**Net spin moments per atom of crystals of two elements**

Here we look at 9 crystals of two elements. Their net spin moments per atom were calculated with r2SCAN in Quantum ESPRESSO and are given in the table. The geometries were not relaxed in this step, but earlier with PBE. The mean atomic mass in the table is not a result of the calculations. It follows directly from the formula.

| crystal | structure | mean atomic mass (u) | net moment per atom (μB) |
|---|---|---|---|
| V2S5 | Cmmm | 37.5 | 0.0 |
| RuH3 | R-3c | 26.0 | 0.2 |
| TiCo | CsCl type | 53.4 | 0.4 |
| TiAu | WC type | 122.4 | 0.5 |
| Ni3Pd | Cmmm | 70.6 | 0.6 |
| Ni3Pt | Cmmm | 92.8 | 0.6 |
| La2Co3 | Cmce | 90.9 | 0.6 |
| CoF3 | R-3c | 29.0 | 1.0 |
| FeSi | zinc blende | 42.0 | 1.1 |

FeSi has the largest net spin moment per atom here, 1.1 μB, while V2S5 has the smallest net spin moment per atom, 0.0 μB. We see no clear link between the mean atomic mass and the net spin moment per atom among these crystals.